Bulk modulus, Young's modulus and minimum optical phonon frequency of crystals that contain boron

Calculated values of the bulk modulus, Young's modulus and minimum optical phonon frequency for 16 crystals that contain boron are collected in the table. The calculations used PET-MAD-S 1.6 in UPET. The mean atomic mass follows from the chemical formula alone and did not need any calculation.

\begin{tabular}{lrrrrr}
\hline
crystal & structure & bulk modulus (GPa) & Young's modulus (GPa) & min. optical phonon at Γ (cm⁻¹) & mean atomic mass (u) \\
\hline
AlInBSb3 & Cm & 58.49 & 84.4 & 58.4 & 86.3 \\
Ga2BSb2As & P3m1 & 65.65 & 105.5 & 49.0 & 78.1 \\
AlB4Sb5 & R3m & 85.06 & 139.5 & 48.2 & 67.9 \\
Al2In2BAs5 & R3m & 67.02 & 87.2 & 39.0 & 66.9 \\
AlB2Sb3P6 & P31m & 43.20 & 74.3 & 73.2 & 50.0 \\
InBP2 & P3m1 & 89.41 & 122.9 & 96.8 & 46.9 \\
ScNbB2 & Pmn2\_1 & 164.78 & 339.1 & 178.1 & 39.9 \\
In2B3N5 & C2 & 206.35 & 265.6 & 101.6 & 33.2 \\
Al2B3As2P3 & Imm2 & 109.07 & 186.2 & 92.8 & 32.9 \\
Ti3SiB2 & P6\_3/mmc & 149.36 & 184.2 & 96.9 & 32.2 \\
Al3B5As4N4 & Cm & 73.78 & 89.9 & 37.3 & 30.7 \\
CdSiB4 & Pmmm & 147.15 & 125.8 & -193.1 & 30.6 \\
Ti3VB4 & Pm & 181.14 & 387.2 & 243.4 & 29.7 \\
GaB3P4 & Cm & 138.74 & 263.8 & 131.4 & 28.3 \\
Mg2B & rutile & 58.25 & 80.0 & 36.5 & 19.8 \\
NaBO2 & I-42d & 157.90 & 236.9 & 174.4 & 16.4 \\
\hline
\end{tabular}

A higher bulk modulus mostly goes with a higher Young's modulus in this table. Against this tendency, Ti3SiB2 has a higher bulk modulus than GaB3P4 (149.36 GPa against 138.74 GPa) and still a lower Young's modulus (184.2 GPa against 263.8 GPa). Ti3VB4 has the highest Young's modulus in the table, 387.2 GPa, and AlB2Sb3P6 the lowest, 74.3 GPa. The 6 crystals that contain aluminium have a mean Young's modulus of 110.2 GPa. For the others, the mean is 211.1 GPa.

Imaginary phonon frequencies appear in this table with a minus sign. Any such value indicates that the structure, as given, is not stable.